The table below gives the ionisation energy, electron affinity and band gap of 9 films that contain silver, as calculated with LDA in GPAW 26.7.0. The calculations were done on structures that had previously been relaxed with PBEsol.

<table>
<tr><th>crystal</th><th>crystal structure</th><th>film</th><th>ionisation energy (eV)</th><th>electron affinity (eV)</th><th>band gap (eV)</th></tr>
<tr><td>GaAgTe2(110)</td><td>I-42d</td><td>6.7 Å</td><td>5.47</td><td>4.683</td><td>0.78</td></tr>
<tr><td>GaAgSe2(110)</td><td>I-42d</td><td>8.4 Å</td><td>5.87</td><td>4.543</td><td>1.32</td></tr>
<tr><td>AgBiO2(010)</td><td>C2/m</td><td>8.8 Å</td><td>4.86</td><td>3.757</td><td>1.11</td></tr>
<tr><td>AgBiTeO(100)</td><td>P4/nmm</td><td>8.1 Å</td><td>4.28</td><td>4.030</td><td>0.24</td></tr>
<tr><td>AgCl(001)</td><td>rock salt</td><td>10.9 Å</td><td>5.70</td><td>4.884</td><td>0.82</td></tr>
<tr><td>AgGaS2(110)</td><td>I-42d</td><td>10.0 Å</td><td>6.16</td><td>4.571</td><td>1.59</td></tr>
<tr><td>TaAgO3(11-20)</td><td>R-3c</td><td>5.5 Å</td><td>5.92</td><td>3.838</td><td>2.08</td></tr>
<tr><td>Li3Ag2I5(110)</td><td>–</td><td>10 Å, Ag at the surface</td><td>6.11</td><td>4.521</td><td>1.59</td></tr>
<tr><td>BaTiAg2Se4(001)</td><td>I222</td><td>4.2 Å</td><td>5.82</td><td>4.326</td><td>1.50</td></tr>
</table>

Where the ionisation energy is higher, the band gap is mostly larger too. An exception is seen with AgGaS2(110) and TaAgO3(11-20): AgGaS2(110) has the higher ionisation energy (6.16 eV against 5.92 eV), yet its band gap (1.59 eV) is smaller than that of TaAgO3(11-20) (2.08 eV).